The following data cover 8 crystals of space group Aem2 that contain selenium. For each crystal they give the band gap, lattice parameter b, formation energy and lattice parameter c, calculated with PBE in VASP.

```
crystal       band gap (eV)   b (Å)  formation energy (eV/atom)   c (Å)
Li3PSeS3              2.407  8.0221                     −0.8945  10.251
ZnAl2Se4              1.809  7.9452                     −0.8185  11.014
Zn4TeSe2S             1.110  8.1727                     −0.6435  11.527
Mg2ZnHgTe3Se          0.851  9.0073                     −0.6385  12.582
In2CdSe4              0.742  8.4756                     −0.5683  11.824
In2CdTe2Se2           0.651  8.9869                     −0.4627  12.164
Cu2ZnSnSe4            0.000  8.1912                     −0.3400  11.531
In2CuAgSe4            0.000  8.4961                     −0.4014  12.123
```

The data show a tendency for the lattice parameter b and the lattice parameter c to move together. A crystal with a larger lattice parameter b mostly has a larger lattice parameter c. One exception concerns Li3PSeS3 and ZnAl2Se4. Of the two, Li3PSeS3 has the larger lattice parameter b, at 8.0221 Å compared with 7.9452 Å. Its lattice parameter c of 10.251 Å is nevertheless smaller than the 11.014 Å found for ZnAl2Se4. Of the crystals listed, Mg2ZnHgTe3Se has the largest lattice parameter c, at 12.582 Å. The smallest lattice parameter c belongs to Li3PSeS3, at 10.251 Å. The 3 crystals that contain tellurium have a mean lattice parameter c of 12.091 Å. The remaining crystals average 11.349 Å.